The table lists the calculated change in volume per atom and distance to the site's neighbours of 12 bismuth-doped crystals that contain tellurium, obtained with r2SCAN in the unnamed code.

```
crystal     crystal structure                      defect  change in volume (%)  mean distance to neighbours (Å)
PtTe2               CdI2 type  Bi-doped, cell of 27 atoms                   4.0                            3.000
ZnTe                 wurtzite  Bi-doped, cell of 36 atoms                   3.0                            3.052
InTe                rock salt  Bi-doped, cell of 32 atoms                   1.3                            3.159
In2SnTe                 I-42d  Bi-doped, cell of 32 atoms                   1.0                            2.931
Ge2Sb2Te5                  Cm  Bi-doped, cell of 36 atoms                   0.7                            3.150
Re3SnTe4S4                R3m  Bi-doped, cell of 48 atoms                   0.6                            2.906
AlAgTe2                 I-42d  Bi-doped, cell of 32 atoms                   0.6                            2.797
Mg4CdTe4Se               R-3m  Bi-doped, cell of 30 atoms                   0.5                            3.041
MgZnCd2Te4               Amm2  Bi-doped, cell of 32 atoms                   0.4                            2.823
AgInTe2                 I-42d  Bi-doped, cell of 32 atoms                   0.3                            2.898
ZnAg2GeTe4                I-4  Bi-doped, cell of 32 atoms                   0.3                            2.769
Mg4TeS3                    Pm  Bi-doped, cell of 32 atoms                   0.3                            2.839
```

The distance to the site's neighbours of Bi-doped ZnTe (3.052 Å) is close to that of Bi-doped Mg4CdTe4Se (3.041 Å), while the change in volume per atom is 3.0 % and 0.5 % respectively. Distance to the site's neighbours and change in volume per atom tend to rise together, a larger distance to the site's neighbours mostly going with a larger change in volume per atom. Bi-doped Ge2Sb2Te5 departs from this: its distance to the site's neighbours is larger than that of Bi-doped PtTe2 (3.150 Å against 3.000 Å), yet its change in volume per atom is smaller (0.7 % against 4.0 %).